The following table gives the defect formation energy, outward shift of the neighbours and density of states near the Fermi level for 19 point defects in crystals that contain carbon. Every entry is the result of an r2SCAN calculation performed with VASP 6.6.1.

| crystal | crystal structure | defect | defect formation energy (eV) | mean outward shift of neighbours (Å) | DOS within 0.4 eV of the Fermi level (states/eV per atom) |
|---|---|---|---|---|---|
| Si5GeC4 | Cm | C vacancy (site 4 of 4), cell of 29 atoms | 1.35 | -0.21 | 0.04 |
| Hf2Mo2C3 | R3m | C vacancy (site 1 of 3), cell of 27 atoms | 2.05 | -0.05 | 0.41 |
| Hf2TiC3 | P-3m1 | Ti-on-Hf antisite, cell of 24 atoms | 0.47 | -0.04 | 0.13 |
| HfTi2CN2 | Imm2 | Ti-on-Hf antisite, cell of 30 atoms | 0.13 | -0.03 | 0.34 |
| TiNbC2 | R-3m | Ti-on-Nb antisite, cell of 28 atoms | -0.72 | -0.02 | 0.28 |
| TiTa3C4 | Cmmm | Ti-on-Ta antisite (site 2 of 2), cell of 32 atoms | -0.92 | -0.01 | 0.30 |
| W2MoC3 | P-6m2 | W-on-Mo antisite, cell of 24 atoms | -0.02 | 0.00 | 0.16 |
| Hf2InC | P6_3/mmc | In vacancy, cell of 31 atoms | 3.06 | 0.00 | 0.35 |
| Ta6C2N | P312 | C vacancy (site 2 of 2), cell of 26 atoms | 2.40 | 0.01 | 0.34 |
| ZrTi2CN2 | I4mm | N-on-C antisite, cell of 30 atoms | -1.65 | 0.01 | 0.33 |
| Ta3CN2 | R32 | N vacancy, cell of 23 atoms | 4.07 | 0.02 | 0.41 |
| NbC | rock salt | Nb vacancy, cell of 31 atoms | 4.72 | 0.03 | 0.33 |
| Ta2NbC3 | P-3m1 | C vacancy (next to 3 Nb and 3 Ta), cell of 23 atoms | 0.74 | 0.04 | 0.35 |
| Ta2C | CdI2 type | C vacancy, cell of 26 atoms | 1.17 | 0.04 | 0.36 |
| Hf2Ta3C5 | R-3m | Ta vacancy (site 2 of 2), cell of 29 atoms | 4.42 | 0.05 | 0.21 |
| Zr2Hf2C3N | R-3m | Zr vacancy, cell of 31 atoms | 8.87 | 0.09 | 0.24 |
| HfNbAlC | P-3m1 | Hf vacancy, cell of 31 atoms | 5.99 | 0.09 | 0.45 |
| Zr2HfCN2 | P3m1 | Zr vacancy (next to 6 N), cell of 23 atoms | 3.14 | 0.11 | 0.17 |
| Zr3TiC4 | Pm-3m | Ti vacancy, cell of 31 atoms | 8.25 | 0.19 | 0.28 |

The outward shift of the neighbours ranges from -0.21 Å for the C vacancy in Si5GeC4 to 0.19 Å for the Ti vacancy in Zr3TiC4. Looking down the table, I see that the crystals with a higher defect formation energy mostly show a larger outward shift of the neighbours too. A counterexample: the C vacancy in Si5GeC4 (defect formation energy 1.35 eV, outward shift of the neighbours -0.21 Å) and the N-on-C antisite in ZrTi2CN2 (defect formation energy -1.65 eV, outward shift of the neighbours 0.01 Å). The defect formation energy of the C vacancy in Si5GeC4 is higher, yet its outward shift of the neighbours is smaller. The defects are neutral, and their energies are for atoms exchanged with the pure elements.